## Values of outward shift of the neighbours and defect formation energy calculated for point defects in crystals that contain magnesium

Listed below are the outward shift of the neighbours and defect formation energy of 16 point defects in crystals that contain magnesium, as calculated with PET-OMat-S using UPET.

```
crystal      crystal structure                                                                defect  mean outward shift of neighbours (Å)  defect formation energy (eV)
MgCdTe2                    R3m                  Te vacancy (next to 1 Cd and 3 Mg), cell of 27 atoms                                -0.235                         3.044
Mg3Te2Se                 I-4m2                  Mg vacancy (next to 2 Se and 2 Te), cell of 29 atoms                                -0.235                         3.897
MgZn3Se2S2                P3m1                                          Mg vacancy, cell of 31 atoms                                -0.132                         4.072
MgZn5Te3S3                P3m1                     Zn-on-Te antisite (site 1 of 3), cell of 36 atoms                                -0.097                         2.915
MgCdHgSe3                 P3m1                                          Mg vacancy, cell of 23 atoms                                -0.044                         4.470
BaMg2Zn2Si3              P-4m2                            Si vacancy (5-fold site), cell of 31 atoms                                -0.044                         1.048
CaMg2                 P6_3/mmc                                   Mg-on-Ca antisite, cell of 36 atoms                                -0.035                         0.176
Mg3Cu8Pd                 P-4m2                           Cu vacancy (12-fold site), cell of 23 atoms                                -0.029                         0.907
La3Mg3Ga2Tl                 P3                                   Ga-on-Mg antisite, cell of 27 atoms                                -0.022                        -0.206
Mg                         fcc                                          Mg vacancy, cell of 35 atoms                                -0.019                         0.747
Mg2Si             antifluorite                                          Si vacancy, cell of 23 atoms                                -0.006                         1.344
MgZn5Te3Se3               P3m1           Mg-on-Te antisite (next to 3 Mg and 1 Zn), cell of 36 atoms                                 0.050                         3.570
MgZn2O3                  P-3m1  Zn vacancy, +3% biaxial strain in the (0001) plane, cell of 23 atoms                                 0.130                         4.351
CaMgO4                  P2_1/c                                   Ca-on-Mg antisite, cell of 24 atoms                                 0.153                        -0.471
Mg3Pb4Se4S3                R3m                     Pb-on-Mg antisite (site 3 of 3), cell of 42 atoms                                 0.206                         1.581
Sr4MgZnN4                 Cmmm                            Sr vacancy (site 2 of 2), cell of 29 atoms                                 0.227                         4.648
```

The 4 crystals that contain tellurium have a mean outward shift of the neighbours of -0.129 Å, whereas the mean for the remaining crystals is 0.032 Å. No clear relation between the outward shift of the neighbours and the defect formation energy is apparent in this table. Neutral defects were assumed throughout. The energies correspond to atoms being exchanged with the pure elements.